Computed degree of spin polarisation near the Fermi level and volume per atom across crystals of space group Cm

The table lists degree of spin polarisation near the Fermi level and volume per atom for 10 crystals of space group Cm. All values were calculated with PBEsol in VASP.

```
crystal,degree of spin polarisation (%),volume per atom (Å³)
CdCu4O5,2.1,11.81
Fe2CoPdB2,43.8,9.47
CoCu,64.6,10.87
Co4Cu,66.4,10.53
Co4NiCu5,63.1,10.87
Fe3CoPt3,47.2,13.03
Fe3CoNi3,58.1,10.74
FeCo3Ni,66.5,10.54
Fe3CoPd3,69.9,12.82
FeRuBi2O6,46.3,12.62
```

Knowing the volume per atom of a crystal here does not help predict its degree of spin polarisation near the Fermi level. Replace one element by the next one down its group: Fe3CoNi3 58.1 %, Fe3CoPd3 69.9 %, Fe3CoPt3 47.2 %. The degree of spin polarisation near the Fermi level follows no single direction. At the top of the range is Fe3CoPd3, with the highest degree of spin polarisation near the Fermi level: 69.9 %. At the bottom is CdCu4O5, with 2.1 %.